# Computed shear modulus and longitudinal speed of sound for a set of crystals of 5 elements

For 11 crystals of 5 elements, the shear modulus and longitudinal speed of sound were calculated with MACE-MPA-0, using MACE. The results are gathered in the table below. The mean atomic mass in the table is not a result of the calculations. It follows directly from the formula.

| crystal | mean atomic mass (u) | shear modulus (GPa) | longitudinal speed of sound (km/s) |
|---|---|---|---|
| TiSiGeSnO8 (P1) | 32.94 | 13.45 | 3.472 |
| ZnAl3GaCdO8 (R3m) | 32.60 | 71.60 | 7.173 |
| MgCu2SiSe3S (Cm) | 56.06 | 21.70 | 4.602 |
| Cd3Ni2AgPtSn3 (Pm) | 111.37 | 25.18 | 3.442 |
| TaCrWAsP2 (Cm) | 92.28 | 104.27 | 5.586 |
| ZrSi4Sn3S2O14 (Pm) | 35.33 | 36.92 | 5.479 |
| NiPdIr2SiGe3 (Pm) | 99.44 | 61.62 | 4.632 |
| ZrHfTeSO2 (P2_1) | 76.90 | 28.73 | 4.434 |
| Sc2AlGa3PN5 (P3) | 35.59 | 48.71 | 6.192 |
| Ba2SrZr2SnO9 (Cmmm) | 53.83 | 72.30 | 6.333 |
| ZnCd3Te2SeS (Pmm2) | 96.11 | 15.53 | 3.491 |

Of all the crystals listed, TaCrWAsP2 has the highest shear modulus, at 104.27 GPa. The lowest shear modulus belongs to TiSiGeSnO8, at 13.45 GPa. If we compare the shear modulus with the longitudinal speed of sound, we see a general tendency for a higher shear modulus to come with a higher longitudinal speed of sound. The tendency is not without exceptions. Compare Cd3Ni2AgPtSn3 with ZnCd3Te2SeS: the shear modulus of Cd3Ni2AgPtSn3, 25.18 GPa, is higher than the 15.53 GPa of ZnCd3Te2SeS, and yet the longitudinal speed of sound of Cd3Ni2AgPtSn3, 3.442 km/s, is lower than that of ZnCd3Te2SeS, 3.491 km/s. The tendency does not hold for TaCrWAsP2 and ZnAl3GaCdO8 either. Of the two, TaCrWAsP2 has the higher shear modulus, 104.27 GPa against 71.60 GPa for ZnAl3GaCdO8, while its longitudinal speed of sound, 5.586 km/s, is lower than the 7.173 km/s found for ZnAl3GaCdO8. Among the crystals, 4 contain sulfur. Their mean shear modulus is 25.72 GPa, against 56.73 GPa for the other crystals.